**Table of volume per atom and density for crystals of space group R32**

This entry gives the calculated volume per atom and density for 11 crystals of space group R32, obtained with MACE-MPA-0 in MACE. The formula gives the mean atomic mass directly. It is not an outcome of the calculations.

```
crystal    volume per atom (Å³)  mean atomic mass (u)  density (g/cm³)
CaZrGa2O6                 11.11                    37             5.48
LiAgSb2O6                 11.83                    45             6.38
Ni3S2                     13.42                    48             5.94
PtMo2                     15.26                   129            14.04
YAlO3                     11.72                    33             4.64
CaHfRu2O6                 11.17                    52             7.68
SrY2TiO6                  15.39                    41             4.42
ZnIn5                     25.49                   107             6.94
VInO3                     11.85                    43             5.99
Ga7Te10                   33.54                   104             5.14
YAl2InO6                  10.38                    35             5.66
```

No crystal here exceeds PtMo2 in density (14.04 g/cm³), and none falls below SrY2TiO6 (4.42 g/cm³). The mean atomic mass and the density mostly rise together: a higher mean atomic mass usually comes with a higher density. One exception involves Ga7Te10 and VInO3. The mean atomic mass of Ga7Te10 (104 u) exceeds that of VInO3 (43 u), while its density (5.14 g/cm³) is lower than that of VInO3 (5.99 g/cm³). The atoms of Ga7Te10 weigh more on average than those of VInO3, but they also occupy more space (33.54 Å³ against 11.85 Å³ per atom). This makes Ga7Te10 the less dense crystal. Another exception appears with YAl2InO6 and SrY2TiO6. Although SrY2TiO6 has the higher mean atomic mass, 41 u compared with 35 u for YAl2InO6, its density of 4.42 g/cm³ is lower than that of YAl2InO6, which is 5.66 g/cm³. The lower density of SrY2TiO6 compared with YAl2InO6 comes from the volume per atom, 15.39 Å³ against 10.38 Å³. This outweighs the heavier atoms of SrY2TiO6.

Such calculations do not reveal whether each of these crystals can be made. A few of them exist only on paper.